Table of ionisation energy, electron affinity and surface energy, films that contain molybdenum

Calculated values (r2SCAN, the unnamed code) of the ionisation energy, electron affinity and surface energy are tabulated for 9 films that contain molybdenum.

| crystal | crystal structure | film | ionisation energy (eV) | electron affinity (eV) | surface energy (J/m²) |
|---|---|---|---|---|---|
| MoO2(311) | fluorite | 8.9 Å | 4.89 | 4.059 | 2.11 |
| MgMoN2(11-20) | P6_3/mmc | 4.3 Å | 3.95 | 3.827 | 3.17 |
| In2MoO6(001) | P4_2/mnm | 4.8 Å | 5.36 | 3.816 | 1.60 |
| ZnMoN2(11-20) | P6_3/mmc | 5.8 Å | 4.03 | 3.798 | 2.66 |
| HfMoN2(11-20) | P-6m2 | 4.5 Å | 3.62 | 3.543 | 1.68 |
| SrMoO4(001) | I4_1/a | 12.2 Å | 7.41 | 3.320 | 0.52 |
| BaMoO4(001) | I4_1/a | 9.5 Å | 7.19 | 2.776 | 0.44 |
| CaMoO4(101) | I4_1/a | 9.5 Å | 6.39 | 2.283 | 0.68 |
| Cs2TlMoF6(110) | Fm-3m | 10.1 Å | 3.54 | 2.194 | 0.27 |

Crystals with a higher surface energy mostly have a larger electron affinity as well. MgMoN2(11-20) and MoO2(311) run against this. MgMoN2(11-20) has the higher surface energy (3.17 J/m² against 2.11 J/m²), but its electron affinity, 3.827 eV, is smaller than the 4.059 eV of MoO2(311).